Here are 12 crystals of space group P2 that contain oxygen, each with its lattice parameter b and volume per atom. The numbers come from calculations with r2SCAN, run in GPAW.

```
crystal      b (Å)  volume per atom (Å³)
Ge3SnO8     5.4261                 9.790
ZrHfGe2O8   5.4578                12.189
Hf2TiGeO8   5.4626                12.463
HfGe2SnO8   5.5331                10.586
Hf2GeSnO8   5.5562                11.290
LaLuTaNbO8  5.5871                12.841
LaYTaNbO8   5.5943                13.004
Hf3SnO8     5.7270                12.156
MgCdW2O8    5.8023                11.760
TiSiGeO6    5.9397                16.732
HfSiGeO6    6.1155                18.127
ZrSiGeO6    6.1280                18.225
```

- Of all the crystals here, ZrSiGeO6 has the largest volume per atom, at 18.225 Å³. Ge3SnO8 has the smallest, at 9.790 Å³.
- The lattice parameter b and the volume per atom mostly move together. A larger lattice parameter b usually comes with a larger volume per atom.
- Hf2GeSnO8 and ZrHfGe2O8 break the pattern. The lattice parameter b of Hf2GeSnO8, 5.5562 Å, is larger than the 5.4578 Å of ZrHfGe2O8. Even so, its volume per atom is smaller: 11.290 Å³ against 12.189 Å³.
- A similar case involves MgCdW2O8 and Hf2TiGeO8. Here MgCdW2O8 has the larger lattice parameter b of the two, 5.8023 Å compared with 5.4626 Å. But its volume per atom, 11.760 Å³, is smaller than the 12.463 Å³ found for Hf2TiGeO8.
- The 3 crystals that contain silicon have a mean volume per atom of 17.695 Å³. The others average 11.787 Å³.